# Computed change in volume per atom, density of states near the Fermi level and distance to the site's neighbours for a set of point defects in crystals that contain nitrogen

For 13 point defects in crystals that contain nitrogen, the change in volume per atom, density of states near the Fermi level and distance to the site's neighbours were calculated with r2SCAN+SOC. The program used was the unnamed code. The table below shows the results.

```
crystal   crystal structure                      defect  change in volume (%)  DOS within 0.4 eV of the Fermi level (states/eV per atom)  mean distance to neighbours (Å)
TaN                 WC type  Se-doped, cell of 36 atoms                   3.5                                                       0.08                           2.3906
NbN                 WC type  Ru-doped, cell of 36 atoms                  -0.2                                                       0.15                           2.3180
Zr2NbC2N              P-3m1  Mo-doped, cell of 24 atoms                  -0.7                                                       0.24                           2.2726
HfN               rock salt  Mg-doped, cell of 54 atoms                  -0.4                                                       0.26                           2.2322
ZrN               rock salt  Hf-doped, cell of 32 atoms                  -0.2                                                       0.31                           2.2500
TaNbN2                P-6m2                       25% F                  19.4                                                       0.34                           2.5455
WN                  WC type  Cd-doped, cell of 36 atoms                   1.9                                                       0.38                           2.3433
TaMoN                P4/nmm                      25% As                  23.1                                                       0.39                           2.8425
Sc3InN                Pm-3m   C-doped, cell of 40 atoms                   0.7                                                       0.43                           2.2424
Nb4N5                  I4/m                       20% P                  11.5                                                       0.43                           2.4066
Ti2N                 rutile                      25% Hf                   6.3                                                       0.46                           2.2050
Ti2InN             P6_3/mmc  Cd-doped, cell of 32 atoms                   0.0                                                       0.51                           3.0273
Y8C3N                  R-3m                    3.12% Hf                  -1.1                                                       0.70                           2.2081
```

The density of states near the Fermi level does not follow the change in volume per atom in any clear way for these crystals. Y8C3N with 3.12% Hf has the highest density of states near the Fermi level, 0.70 states/eV per atom. Se-doped TaN has the lowest, 0.08 states/eV per atom.